**Isotopically pure lattice thermal conductivity at 300 K, volume per atom and Young's modulus of crystals of two elements**

The table lists isotopically pure lattice thermal conductivity at 300 K, volume per atom and Young's modulus for 6 crystals of two elements. All values were calculated at the PET-MAD-S 1.6 level with UPET.

| crystal | lattice thermal conductivity at 300 K, single isotopes (W/(m K)) | volume per atom (Å³) | Young's modulus (GPa) |
|---|---|---|---|
| FeAs2 (Pnnm) | 36.88 | 14.988 | 276.43 |
| MgSe (rock salt) | 10.99 | 20.528 | 113.50 |
| Si3Ge (P-4m2) | 94.15 | 20.752 | 129.13 |
| Si5Sn (P3m1) | 48.19 | 22.361 | 111.42 |
| FeSe2 (Pnnm) | 32.54 | 16.539 | 216.28 |
| BaCl2 (fluorite) | 3.27 | 32.949 | 33.00 |

The highest Young's modulus in the table belongs to FeAs2, at 276.43 GPa. The lowest belongs to BaCl2, at 33.00 GPa. The Young's modulus and the volume per atom tend to move in opposite directions. The tendency does not hold for Si3Ge compared with MgSe. Si3Ge has the higher Young's modulus, 129.13 GPa against 113.50 GPa. Its volume per atom of 20.752 Å³ is still larger than the 20.528 Å³ of MgSe.